Crystals of space group R32 that contain sulfur and their band gap and lattice parameter a

Listed here are 7 crystals of space group R32 that contain sulfur with their band gap and lattice parameter a. The values come from calculations with PBEsol, run in GPAW.

```
crystal	band gap (eV)	a (Å)
Al3S2	0.000	7.460
Zr2CdHgS6	0.794	6.603
NaLiTa2S6	0.000	6.518
YAlS3	1.672	6.464
AlInS3	1.493	6.316
Mg3S2	0.000	6.085
Ni3S2	0.000	5.638
```

Across these crystals, band gaps and lattice parameters a vary without evident connection. A mean lattice parameter a of 6.747 Å holds for the 3 crystals that contain aluminium. For the remaining crystals it is 6.211 Å. Al3S2 shows the largest lattice parameter a in the table (7.460 Å), while Ni3S2 shows the smallest (5.638 Å).